The values of band gap and mean nearest-neighbour distance in the table come from PBEsol calculations in GPAW on 10 crystals that contain magnesium.

| crystal | band gap (eV) | mean nearest-neighbour distance (Å) |
|---|---|---|
| Li3MgIn4 (P-4m2) | 0.0 | 2.997 |
| Sr4LiMg (I422) | 0.0 | 3.587 |
| Mg6GaCu (Amm2) | 0.0 | 2.942 |
| MgHgS2 (P4/mmm) | 0.0 | 2.677 |
| Mg2ZnSnO4 (P4/mmm) | 0.0 | 2.260 |
| Mg2Hg2Te3S (Pmm2) | 0.4 | 2.641 |
| MgCdTeS (R3m) | 0.6 | 2.545 |
| Mg2CdO3 (I4/mmm) | 1.1 | 2.113 |
| Mg2SnO4 (I-42d) | 2.1 | 1.965 |
| BaCaMgTeO6 (F-43m) | 2.5 | 2.112 |

At 3.587 Å, the mean nearest-neighbour distance of Sr4LiMg exceeds that of every other crystal here, and at 1.965 Å, the mean nearest-neighbour distance of Mg2SnO4 falls below all the rest. A larger mean nearest-neighbour distance tends to go with a smaller band gap in this set.

Mg2Hg2Te3S and Mg2ZnSnO4 run against this tendency: Mg2Hg2Te3S has the larger mean nearest-neighbour distance of the two (2.641 Å against 2.260 Å), yet its band gap, 0.4 eV, is larger than that of Mg2ZnSnO4, 0.0 eV. The mean nearest-neighbour distance barely separates Mg2CdO3 (2.113 Å) from BaCaMgTeO6 (2.112 Å), yet their band gap differs clearly, at 1.1 eV and 2.5 eV.